Crystals of space group Fmm2 that contain fluorine: lattice parameter c, density and formation energy

For 6 crystals of space group Fmm2 that contain fluorine, the lattice parameter c, density and formation energy were calculated with PBE using Quantum ESPRESSO and are given below.

```
crystal       c (Å)  density (g/cm³)  formation energy (eV/atom)
Cd3BrCl3F2  10.8553              3.6                      -1.358
Cd3Br3ClF2  11.5239              3.9                      -1.297
Sr2Ru2N3F3   7.2945              4.2                      -1.303
Ba2Ru2N3F3   7.2679              4.8                      -1.362
Ba2Ir2N3F3   7.3230              6.3                      -1.292
Ru2Pb2N3F3   7.2936              6.5                      -0.536
```

Crystals with a higher density tend to have a smaller lattice parameter c. The tendency is not followed by Cd3Br3ClF2 and Cd3BrCl3F2. Although the density of Cd3Br3ClF2 is higher (3.9 g/cm³ against 3.6 g/cm³), its lattice parameter c is larger than that of Cd3BrCl3F2 (11.5239 Å against 10.8553 Å). With 6.5 g/cm³, the density of Ru2Pb2N3F3 is the highest in the table. That of Cd3BrCl3F2, 3.6 g/cm³, is the lowest.